Computed mean nearest-neighbour distance and energy above the bulk of selected sheets that contain vanadium

We computed the mean nearest-neighbour distance and energy above the bulk of 8 sheets that contain vanadium with rVV10 in the unnamed plane-wave code. The values are listed below.

```
crystal	form	mean nearest-neighbour distance (Å)	energy above the bulk (J/m²)
VNi3Te8	2 layers	2.6218	0.60
TiVP2Te6	single layer	2.5647	0.40
VPtSnS6	2 layers	2.4282	0.45
VSnS4	2 layers	2.4131	0.36
VCrP2Se8	2 layers	2.3098	0.37
V2Pd3S8	single layer	2.2007	0.45
VMoO5	2 layers	1.7330	0.68
V2MoO8	single layer	1.7299	0.46
```

At the two ends of the range in energy above the bulk are VMoO5, with 0.68 J/m², and VSnS4, with 0.36 J/m². The mean nearest-neighbour distance does not follow the energy above the bulk in any obvious way here.